The table below gives the lattice parameter a and density of 9 crystals of space group I-42m that contain sulfur, as calculated with SevenNet-0 in SevenNet.

```
crystal      a (Å)  density (g/cm³)
Mg2GaCuS4     5.54            3.059
ZnCu2GeS4     5.34            4.283
Cu2ZnSnS4     5.47            4.480
CoCu2SnS4     5.42            4.574
ZnAg2SnS4     5.58            4.632
Zr3HfS8       6.24            4.737
ZrHf2TiS8     6.17            5.177
Cu2HgSnS4     5.65            5.432
Ba3Sr3Pb2SO   7.89            5.468
```

Of all crystals listed, Ba3Sr3Pb2SO has the highest density, at 5.468 g/cm³, and Mg2GaCuS4 the lowest, at 3.059 g/cm³. The density and the lattice parameter a broadly rise together: the crystals with a higher density mostly have a larger lattice parameter a. Against this tendency, CoCu2SnS4 has a higher density than Mg2GaCuS4 (4.574 g/cm³ against 3.059 g/cm³) and still a smaller lattice parameter a (5.42 Å against 5.54 Å). Another case of this kind is given by Cu2HgSnS4 and Zr3HfS8. The density of Cu2HgSnS4 is higher, at 5.432 g/cm³ against 4.737 g/cm³, but the lattice parameter a of Cu2HgSnS4 is smaller, with 5.65 Å compared with 6.24 Å for Zr3HfS8. Similar values of density, 5.432 g/cm³ for Cu2HgSnS4 and 5.468 g/cm³ for Ba3Sr3Pb2SO, go here with clearly different lattice parameters a: 5.65 Å and 7.89 Å. The 5 crystals that contain copper have a mean density of 4.366 g/cm³, and the others one of 5.003 g/cm³. These results say nothing about whether each crystal can be made, and some of the crystals exist only on paper.